Data on crystals of three elements: mean nearest-neighbour distance, maximum zone-centre phonon frequency without LO shift, bulk modulus and shear modulus

Calculated with SevenNet-l3i5 in SevenNet 0.13.0, the mean nearest-neighbour distance, maximum zone-centre phonon frequency without LO shift, bulk modulus and shear modulus of 9 crystals of three elements are set out below.

```
crystal	structure	mean nearest-neighbour distance (Å)	max. phonon at Γ, no LO shift (cm⁻¹)	bulk modulus (GPa)	shear modulus (GPa)
In2SbP	P-4m2	2.6894	303.44	44.4	20.2
HfSi3Se8	C2/m	2.4579	363.53	46.4	25.2
Al2InAs3	P3m1	2.5171	340.02	59.4	28.2
MgCu3O4	Pm	1.9405	523.39	88.8	15.2
CoPdF4	Cmmm	2.0498	462.10	112.0	12.8
Cu4AgIr	Pm	2.5780	236.26	160.0	41.1
Fe2Ni5Pt	P4/mmm	2.5082	252.16	180.0	68.9
V6FePd	Pm-3	2.3747	251.30	194.5	55.4
ZrTiO2	P-6	2.1149	599.76	200.1	83.6
```

At 83.6 GPa, the shear modulus of ZrTiO2 is the highest in the table. The shear modulus of CoPdF4, at 12.8 GPa, is the lowest. The shear moduli and bulk moduli broadly rise together: crystals with a higher shear modulus mostly show a higher bulk modulus. HfSi3Se8 is an exception: its shear modulus is higher than that of CoPdF4 (25.2 GPa against 12.8 GPa), yet its bulk modulus is lower (46.4 GPa against 112.0 GPa).